Here we look at 9 films with (100) faces that contain oxygen. For each one, the table gives the electron affinity, minimum direct gap and ionisation energy, calculated with WC using SIESTA. Keep in mind that the structures were first relaxed with PBE, and only then were the values calculated with another method.

| crystal | crystal structure | film | electron affinity (eV) | minimum direct gap (eV) | ionisation energy (eV) |
|---|---|---|---|---|---|
| Al2O3(100) | C2/m | 11.6 Å | 2.839 | 4.33 | 7.072 |
| LaClO(100) | P4/nmm | 10.3 Å | 1.479 | 4.27 | 5.564 |
| LaAlO3(100) | I4/mcm | 8.1 Å | 2.324 | 3.80 | 6.075 |
| HfO2(100) | P4_2/nmc | 7.2 Å | 2.141 | 3.72 | 5.802 |
| ZrO2(100) | P4_2/nmc | 7.2 Å | 2.516 | 3.52 | 5.995 |
| ZrHfO4(100) | P2_1 | 10.2 Å | 3.686 | 3.42 | 7.106 |
| Sr2TiSnO6(100) | I4/m | 5.7 Å | 2.211 | 3.05 | 5.198 |
| SiGeO4(100) | Cmmm | 15.3 Å | 5.633 | 2.33 | 7.960 |
| LaNbSi2O8(100) | I-4m2 | 3.5 Å | 5.493 | 1.14 | 6.633 |

Crystals with a higher ionisation energy mostly have a larger electron affinity as well. Al2O3(100) and LaNbSi2O8(100) go against this. With 7.072 eV, Al2O3(100) has the higher ionisation energy (for LaNbSi2O8(100) it is 6.633 eV), but the electron affinity of Al2O3(100), 2.839 eV, is smaller than that of LaNbSi2O8(100), 5.493 eV. The electron affinity runs from 1.479 eV for LaClO(100) up to 5.633 eV for SiGeO4(100).